Table of lattice parameter a and elastic constant C12 for crystals of the CdI2 type

We calculate the lattice parameter a and elastic constant C12 of 10 crystals of the CdI2 type with PBE+D3(BJ), using VASP, and collect the results in the table below.

<table>
<tr><th>crystal</th><th>a (Å)</th><th>C12 (GPa)</th></tr>
<tr><td>WS2</td><td>3.1815</td><td>9.2</td></tr>
<tr><td>VI2</td><td>4.0456</td><td>17.1</td></tr>
<tr><td>VBr2</td><td>3.7823</td><td>19.8</td></tr>
<tr><td>CdCl2</td><td>3.8562</td><td>22.1</td></tr>
<tr><td>VCl2</td><td>3.6064</td><td>22.7</td></tr>
<tr><td>TiTe2</td><td>3.6962</td><td>24.0</td></tr>
<tr><td>HfS2</td><td>3.5981</td><td>27.1</td></tr>
<tr><td>PdTe2</td><td>4.0450</td><td>52.9</td></tr>
<tr><td>PtS2</td><td>3.5792</td><td>65.2</td></tr>
<tr><td>HfO2</td><td>3.2271</td><td>82.7</td></tr>
</table>

Knowing the elastic constant C12 of a crystal here tells you little about its lattice parameter a.